### Distance to the site's neighbours, change in volume per atom and maximum gap near the Fermi level of germanium-doped crystals that contain oxygen

Below are 15 germanium-doped crystals that contain oxygen with their distance to the site's neighbours, change in volume per atom and maximum gap near the Fermi level. All values were calculated with r2SCAN+rVV10 using the unnamed plane-wave code.

```
crystal   crystal structure                      defect  mean distance to neighbours (Å)  change in volume (%)  max. gap near the Fermi level (eV)
HgO                  P3_221  Ge-doped, cell of 24 atoms                            1.772                  -3.2                                 0.5
NbInO4                 P2/c  Ge-doped, cell of 24 atoms                            2.008                  -2.9                                 3.2
Cd2SnO4                Pbam  Ge-doped, cell of 28 atoms                            1.945                  -2.3                                 1.2
InAgO2                 R-3m  Ge-doped, cell of 28 atoms                            1.936                  -2.2                                 0.5
BaSnO3     cubic perovskite  Ge-doped, cell of 40 atoms                            1.956                  -1.9                                 1.4
In2O3                  R-3c  Ge-doped, cell of 30 atoms                            1.965                  -1.3                                 1.4
SrTiO3               I4/mcm  Ge-doped, cell of 40 atoms                            1.905                  -1.0                                 2.4
PbTiO3                 P4mm  Ge-doped, cell of 40 atoms                            2.542                   0.6                                 1.8
LaAsO4               I4_1/a  Ge-doped, cell of 24 atoms                            1.761                   0.6                                 4.8
Zn2GaNO2             Cmc2_1  Ge-doped, cell of 36 atoms                            1.831                   0.7                                 1.5
Y2Si2O7              P2_1/m  Ge-doped, cell of 44 atoms                            1.743                   0.8                                 5.5
AlGa3O6                  R3  Ge-doped, cell of 40 atoms                            2.049                   1.2                                 3.6
YGaO3                  Pnma  Ge-doped, cell of 40 atoms                            2.011                   1.2                                 4.1
ZrSiO4             I4_1/amd  Ge-doped, cell of 36 atoms                            1.725                   1.3                                 5.2
LiNbO3                  R3c  Ge-doped, cell of 40 atoms                            2.243                   3.2                                 1.8
```

The tendency is clear but not strict: a larger change in volume per atom usually means a larger maximum gap near the Fermi level. Ge-doped LiNbO3 goes against this: its change in volume per atom is larger than that of Ge-doped LaAsO4 (3.2 % against 0.6 %), yet its maximum gap near the Fermi level is smaller (1.8 eV against 4.8 eV). The trend fails for Ge-doped In2O3 and Ge-doped NbInO4 as well: although Ge-doped In2O3 has the larger change in volume per atom of the two (-1.3 %, compared with -2.9 % for Ge-doped NbInO4), its maximum gap near the Fermi level of 1.4 eV is smaller than the 3.2 eV of Ge-doped NbInO4.